# Table of ionisation energy and electron affinity for films with (311) faces

For 8 films with (311) faces, this entry gives ionisation energy and electron affinity as obtained from r2SCAN calculations in the unnamed plane-wave code.

| crystal | crystal structure | film | ionisation energy (eV) | electron affinity (eV) |
|---|---|---|---|---|
| Cu2O(311) | Pn-3m | 7.6 Å | 5.27 | 5.2 |
| MoO2(311) | fluorite | 8.9 Å | 4.89 | 4.1 |
| Si(311) | diamond | 16.4 Å, H-capped | 4.92 | 3.8 |
| Mg2Ge(311) | antifluorite | 17.3 Å | 3.81 | 3.7 |
| Mg2Si(311) | antifluorite | 22.9 Å | 3.83 | 3.6 |
| CaF2(311) | fluorite | 6.5 Å | 8.37 | 1.4 |
| Li2O(311) | antifluorite | 13.8 Å | 4.33 | 1.2 |
| SrF2(311) | fluorite | 10.6 Å | 7.23 | 1.1 |

Between SrF2(311), at 1.1 eV, and Cu2O(311), at 5.2 eV, lie all other electron affinities of the table. Sorting the table by electron affinity does not bring the ionisation energies into any clear order.